**Table of density and mean nearest-neighbour distance, crystals of three elements**

This table holds calculated density and mean nearest-neighbour distance for 11 crystals of three elements. The calculations used MACE-MPA-0 as implemented in MACE 0.3.16. Unlike the other columns, the mean atomic mass follows directly from the formula.

\begin{tabular}{lrrrr}
\hline
crystal & structure & density (g/cm³) & mean atomic mass (u) & mean nearest-neighbour distance (Å) \\
\hline
Ni3Se2S & Cmcm & 5.9 & 61 & 2.22 \\
Mg3Zn2O5 & R-3m & 4.8 & 28 & 2.13 \\
Ca3MgF8 & Pm-3m & 3.1 & 25 & 2.29 \\
Ga2Ni3Sb2 & C2/m & 7.7 & 80 & 2.43 \\
Al3InAs4 & P-43m & 4.2 & 62 & 2.51 \\
CaMg3O4 & Pm-3m & 3.4 & 22 & 2.22 \\
Fe4Co3Ni & Im-3m & 8.2 & 57 & 2.47 \\
Al3PN2 & Cmc2\_1 & 2.9 & 23 & 2.00 \\
Mg2TaPt3 & P4/mmm & 14.1 & 136 & 2.78 \\
LaPd2Ge2 & I4/mmm & 8.4 & 99 & 2.70 \\
Be3CoO4 & Amm2 & 3.7 & 19 & 1.66 \\
\hline
\end{tabular}

The largest mean nearest-neighbour distance belongs to Mg2TaPt3, at 2.78 Å. The smallest mean nearest-neighbour distance belongs to Be3CoO4, at 1.66 Å. A larger mean nearest-neighbour distance mostly goes with a higher mean atomic mass in this table. One case against the trend: for Ca3MgF8 the mean nearest-neighbour distance is 2.29 Å and the mean atomic mass is 25 u, for Ni3Se2S the mean nearest-neighbour distance is 2.22 Å and the mean atomic mass is 61 u. The larger mean nearest-neighbour distance here comes with the lower mean atomic mass.